Computed values of densities of states near the Fermi level for crystals of space group P3m1 that contain selenium

For 11 crystals of space group P3m1 that contain selenium, the table gives the densities of states near the Fermi level as calculated with LDA in GPAW 26.7.0. The structures entering these calculations are those obtained earlier by relaxation with rev-vdW-DF2. Unlike the other columns, the mean atomic mass is taken from the formula, not from the calculations.

```
crystal     DOS within 0.2 eV of the Fermi level (states/eV per atom)  mean atomic mass (u)
HfVSnSe6                                                        0.355                 91.33
Nb2Te2SeS                                                       1.167                 92.01
NbMoSnSe6                                                       0.425                 86.82
TaWSe2S2                                                        0.438                 97.81
Hg2SnTe2Se                                                      0.275                142.34
ZrVPtSe6                                                        0.388                 90.12
Si2Te5SeC                                                       0.128                 87.24
NbWTe2Se2                                                       0.565                114.98
NbWSeS3                                                         0.458                 75.32
TiVSnSe6                                                        0.403                 76.82
ZrVSnSe6                                                        0.385                 81.63
```

No tendency connects the density of states near the Fermi level with the mean atomic mass among these crystals. The series TiVSnSe6 0.403 states/eV per atom, ZrVSnSe6 0.385 states/eV per atom, HfVSnSe6 0.355 states/eV per atom replaces one element by the next one down its group, and each replacement lowers the density of states near the Fermi level. The mean density of states near the Fermi level is 0.688 states/eV per atom for the 3 crystals that contain sulfur and 0.365 states/eV per atom for the others.

The calculations say nothing about whether each of these crystals can be made. Some of them have so far existed only on paper.